# Results for crystals of space group P3m1: density of states near the Fermi level and Fermi velocity

For 6 crystals of space group P3m1, we calculated the density of states near the Fermi level and Fermi velocity with LDA, using PySCF 2.15.1. The results are collected in the table. The crystal structures were relaxed beforehand with PBE, a different method from the one used for these calculations. Keep in mind that the mean atomic mass is given by the formula. It is not an output of the calculations.

```
crystal,mean atomic mass (u),DOS within 0.2 eV of the Fermi level (states/eV per atom),mean Fermi velocity (×10⁵ m/s)
SiSn2C,69.4,0.161,3.682
CdHgAsCl,105.8,0.177,3.091
GeSn2Pb,129.3,0.218,4.090
SiSn2Pb,118.2,0.217,4.326
PdPtBiSb,158.1,0.558,6.868
GaBBi2,124.6,0.211,4.466
```

The density of states near the Fermi level ranges from 0.161 states/eV per atom for SiSn2C to 0.558 states/eV per atom for PdPtBiSb. If you compare the density of states near the Fermi level and the mean atomic mass column, you will see that a higher density of states near the Fermi level mostly goes with a higher mean atomic mass. SiSn2Pb and GaBBi2 go against this tendency. The density of states near the Fermi level is 0.217 states/eV per atom for SiSn2Pb and 0.211 states/eV per atom for GaBBi2, so it is higher for SiSn2Pb, but the mean atomic mass of SiSn2Pb is lower: 118.2 u compared with 124.6 u.